For 13 crystals that contain selenium, the table gives the minimum direct gaps calculated with HSE06 in VASP 6.6.1. PBE+D3(BJ) was used beforehand to relax the crystal structures. The mean atomic mass is not a calculated result but follows from the formula.

| crystal | minimum direct gap (eV) | mean atomic mass (u) |
|---|---|---|
| MgAl2Se2S2 (R-3m) | 3.42 | 43 |
| Al4TeSeS2 (P3m1) | 1.92 | 47 |
| ZrSeS (P3m1) | 2.01 | 67 |
| Sn2SeS3 (P3m1) | 1.79 | 69 |
| GaIn3Se3S (P3m1) | 1.24 | 85 |
| GaInSe2 (P-6m2) | 1.29 | 86 |
| ZrHfSe3S (P3m1) | 1.70 | 90 |
| W2SeS3 (Pmn2_1) | 1.88 | 90 |
| W2SeS3 (Pmc2_1) | 1.88 | 90 |
| Mo4Te3Se5 (Pm) | 1.33 | 97 |
| MoTeSe (Cm) | 1.39 | 101 |
| ZnPbTeSe (R3m) | 1.18 | 120 |
| Bi4Te5Se (P2/m) | 0.55 | 155 |

With 3.42 eV, MgAl2Se2S2 has the largest minimum direct gap listed, while Bi4Te5Se has the smallest at 0.55 eV. Crystals with a higher mean atomic mass mostly have a smaller minimum direct gap.

Against the tendency, ZrHfSe3S has a higher mean atomic mass than GaIn3Se3S (90 u against 85 u) and still a minimum direct gap that is larger, 1.70 eV against 1.24 eV. Of the crystals in the table, 8 contain sulfur. Their mean minimum direct gap is 1.98 eV, while the remaining ones average 1.15 eV.